For 10 sheets that contain sulfur, the ionisation energy and electron affinity were calculated with HSE06@PBE, using GPAW. The results are given in the following table. Structural relaxation had been carried out separately, with rev-vdW-DF2, prior to these calculations.

<table>
<tr><th>crystal</th><th>form</th><th>ionisation energy (eV)</th><th>electron affinity (eV)</th></tr>
<tr><td>Sn4SeS3</td><td>single layer</td><td>4.47</td><td>3.07</td></tr>
<tr><td>Sn2SeS</td><td>2 layers</td><td>4.53</td><td>3.44</td></tr>
<tr><td>SnS</td><td>5 layers</td><td>4.68</td><td>3.33</td></tr>
<tr><td>GeSnS2</td><td>2 layers</td><td>4.92</td><td>3.71</td></tr>
<tr><td>Ge2SeS</td><td>4 layers</td><td>5.02</td><td>3.37</td></tr>
<tr><td>GeSnSeS</td><td>single layer</td><td>5.03</td><td>3.56</td></tr>
<tr><td>CdSnP2S6</td><td>2 layers</td><td>5.98</td><td>3.68</td></tr>
<tr><td>PtS2</td><td>2 layers</td><td>6.18</td><td>4.62</td></tr>
<tr><td>ZrSeS</td><td>3 layers</td><td>6.30</td><td>4.81</td></tr>
<tr><td>SnSO4</td><td>2 layers</td><td>8.84</td><td>3.81</td></tr>
</table>

In most cases, a higher ionisation energy was accompanied by a larger electron affinity. An exception to this tendency was GeSnSeS: its ionisation energy was higher than that of GeSnS2 (5.03 eV against 4.92 eV), yet its electron affinity was smaller (3.56 eV against 3.71 eV). The electron affinity was largest for ZrSeS, at 4.81 eV, and smallest for Sn4SeS3, at 3.07 eV.